Calculated values of density of states near the Fermi level, volume per atom and formation energy for crystals of two elements

The table collects the calculated density of states near the Fermi level, volume per atom and formation energy of 7 crystals of two elements, obtained with RPBE+D3 as implemented in GPAW 26.7.0.

\begin{tabular}{lrrrr}
\hline
crystal & structure & DOS within 0.2 eV of the Fermi level (states/eV per atom) & volume per atom (Å³) & formation energy (eV/atom) \\
\hline
GaSe & zinc blende & 0.716 & 29.3 & -0.247 \\
InSe & zinc blende & 0.592 & 35.7 & -0.306 \\
GaP & rock salt & 0.553 & 17.2 & -0.063 \\
GaSe & rock salt & 0.433 & 21.0 & -0.438 \\
SiC & WC type & 0.285 & 9.1 & 1.023 \\
SiC & Cm & 0.168 & 10.6 & 0.455 \\
SiC & NiAs type & 0.113 & 8.5 & 0.493 \\
\hline
\end{tabular}

The formation energy is highest for SiC (WC type) (1.023 eV/atom) and lowest for GaSe (rock salt) (-0.438 eV/atom). In most cases, the formation energy is lower where the volume per atom is larger. An exception to this tendency is provided by GaSe (zinc blende) and GaSe (rock salt): GaSe (zinc blende) has the larger volume per atom of the two (29.3 Å³ against 21.0 Å³), yet its formation energy (-0.247 eV/atom) is higher than that of GaSe (rock salt) (-0.438 eV/atom). When the table is divided into the 3 crystals that contain carbon and the others, mean formation energies of 0.657 eV/atom and -0.264 eV/atom are found, respectively.